**Data: defect formation energy, maximum shift of a host atom and outward shift of the neighbours of point defects in crystals that contain tungsten**

16 point defects in crystals that contain tungsten, defect formation energy, maximum shift of a host atom and outward shift of the neighbours. All values calculated with PET-OMat-S in UPET 0.3.1.

| crystal | crystal structure | defect | defect formation energy (eV) | max. shift of a host atom (Å) | mean outward shift of neighbours (Å) |
|---|---|---|---|---|---|
| Al5NiW2 | P4/mmm | Al-on-W antisite (next to 8 Al and 4 Ni), cell of 32 atoms | 0.1 | 0.169 | -0.025 |
| W2MoSi6 | C222 | Si vacancy (next to 1 Mo, 5 Si and 4 W), cell of 35 atoms | 0.7 | 0.163 | -0.043 |
| WMo3N4 | P-3m1 | N vacancy (next to 3 Mo and 3 W), cell of 31 atoms | 1.0 | 0.061 | -0.023 |
| WMoN2 | P3m1 | N vacancy (site 4 of 4), cell of 31 atoms | 1.4 | 0.061 | -0.033 |
| W2MoSi4Ge2 | Cm | Si vacancy (next to 5 Ge and 5 W), cell of 26 atoms | 1.6 | 0.179 | -0.016 |
| Ta2W3Si5Ge5 | Cm | Si vacancy (next to 3 Ge, 2 Si, 1 Ta and 4 W), cell of 44 atoms | 2.0 | 0.164 | -0.008 |
| TaCo6W | P4/mmm | W-on-Co antisite (next to 8 Co and 4 W), −3.6% biaxial strain in the (001) plane, cell of 32 atoms | 2.1 | 0.077 | 0.055 |
| WMoC | P3m1 | W vacancy, cell of 26 atoms | 2.2 | 0.067 | -0.066 |
| W4Si5Ge3 | Amm2 | Si vacancy (next to 1 Ge, 4 Si and 5 W), cell of 23 atoms | 2.3 | 0.188 | -0.018 |
| TiTaWN3 | P3m1 | N vacancy (next to 3 Ta and 3 W), cell of 23 atoms | 2.4 | 0.023 | -0.015 |
| WMo2Si6 | C222 | W vacancy, cell of 35 atoms | 2.4 | 0.116 | -0.074 |
| WMo3 | P4/mmm | Mo vacancy (next to 4 Mo and 4 W), cell of 31 atoms | 3.1 | 0.022 | -0.022 |
| WMo | C2/m | W vacancy (next to 2 Mo and 6 W), cell of 23 atoms | 3.3 | 0.029 | -0.025 |
| TaWMoP3 | Amm2 | P vacancy (next to 2 Mo and 4 Ta), cell of 29 atoms | 3.5 | 0.073 | -0.005 |
| WSi2 | I4/mmm | Si-on-W antisite, cell of 27 atoms | 4.8 | 0.057 | 0.040 |
| WSe2 | – | Se-on-W antisite, sheet, cell of 36 atoms | 5.1 | 0.193 | 0.133 |

- Of the crystals listed, the Se-on-W antisite in WSe2 has the largest maximum shift of a host atom and the Mo vacancy in WMo3 the smallest.
- No clear connection between maximum shift of a host atom and defect formation energy is apparent here.
- The mean maximum shift of a host atom is 0.177 Å among the 3 crystals that contain germanium and 0.085 Å among the others.

Neutral defects only. The reference for exchanged atoms is the pure elements.